## Table of calculated Fermi velocity and maximum atomic spin moment for crystals of space group I4/mmm

For 7 crystals of space group I4/mmm, the Fermi velocity and maximum atomic spin moment were calculated with LDA using SIESTA. The results are collected in the following table. The atomic positions and cell parameters were fixed at the result of a preceding relaxation with PBEsol.

\begin{tabular}{lrr}
\hline
crystal & mean Fermi velocity (×10⁵ m/s) & max. spin moment of an atom (μB) \\
\hline
VCo3 & 2.2 & 0.728 \\
VPd3 & 2.9 & 0.234 \\
MnAu2 & 7.8 & 3.855 \\
TaAl2Co & 2.6 & 0.093 \\
Ti2AlAg & 3.3 & 0.000 \\
Ni & 3.2 & 0.555 \\
Fe2Si & 2.8 & 1.151 \\
\hline
\end{tabular}

The maximum atomic spin moment and the Fermi velocity do not appear to be related in any systematic way here. The Fermi velocity ranges from 2.2 ×10⁵ m/s for VCo3 to 7.8 ×10⁵ m/s for MnAu2.